Table of volume per atom and density for crystals of space group P6/mmm

The table lists 13 crystals of space group P6/mmm together with their volume per atom and density, as calculated with r2SCAN in VASP 6.6.1. The mean atomic mass in the table follows from the formula alone, so no calculation was needed for it.

```
crystal  mean atomic mass (u)  volume per atom (Å³)  density (g/cm³)
K                       39.10                 76.48              0.8
Ca2F                    33.05                 34.14              1.6
Sb                     121.76                 28.66              7.1
TlGe2                  116.55                 26.34              7.3
InP                     72.90                 23.74              5.1
Ge                      72.63                 18.66              6.5
Ir                     192.22                 15.67             20.4
Re                     186.21                 14.92             20.7
PbO2                    79.73                 13.70              9.7
Cu                      63.55                 11.74              9.0
AlNi2                   48.12                 11.59              6.9
AgB2                    43.16                 10.66              6.7
WB2                     68.49                  8.78             13.0
```

None of the other crystals reaches the density of Re, which is 20.7 g/cm³, and none goes below that of K, which is 0.8 g/cm³. On the whole, the mean atomic mass follows the density upward, although some crystals may not fit the trend.

A case that breaks the pattern is WB2 next to Sb. Its density is higher, 13.0 g/cm³ compared with 7.1 g/cm³, and still its mean atomic mass is lower, 68.49 u compared with 121.76 u. Although the atoms of Sb are heavier than those of WB2, Sb is less dense. Each atom in Sb occupies 28.66 Å³, compared with 8.78 Å³ in WB2, and that larger volume accounts for the difference.